We have now completed MACE-MPA-0 calculations in MACE for 14 crystals of space group I4/mmm that contain oxygen, and the table below gives the resulting longitudinal speed of sound and elastic constant C44 for each of them. The calculations do not establish that all of these crystals can be made, and some of them are purely hypothetical.

```
crystal     longitudinal speed of sound (km/s)  C44 (GPa)
ZnCd4O5                                   4.94         45
Ba2La2CuO6                                4.93         38
Zr2Hf3O10                                 6.49         49
Sr4Bi2O                                   3.58         21
Na5Au3O4                                  3.82         21
Sr4As2O                                   4.44         23
Sr2AlO4                                   6.01         51
Sr4Sb2O                                   4.05         22
Ba3Au2O6                                  3.86         23
SrO2                                      5.52         33
Ca2ZnCl2O2                                5.39         23
Li2Ta2CdO7                                5.49         57
K2SrSb2O7                                 5.13         33
Ba3Bi2O6                                  4.02         24
```

Of all the entries, Zr2Hf3O10 shows the highest longitudinal speed of sound, namely 6.49 km/s, and Sr4Bi2O the lowest, namely 3.58 km/s. As the elastic constant C44 becomes higher, the longitudinal speed of sound generally becomes higher as well, though a few crystals may depart from this pattern. Against this trend, Ba2La2CuO6 combines a higher elastic constant C44 than Ca2ZnCl2O2 (38 GPa versus 23 GPa) with a longitudinal speed of sound that is lower (4.93 km/s versus 5.39 km/s). Along Sr4As2O 4.44 km/s, Sr4Sb2O 4.05 km/s, Sr4Bi2O 3.58 km/s, where only one element is replaced by the next one down its group, each step brings a drop in the longitudinal speed of sound.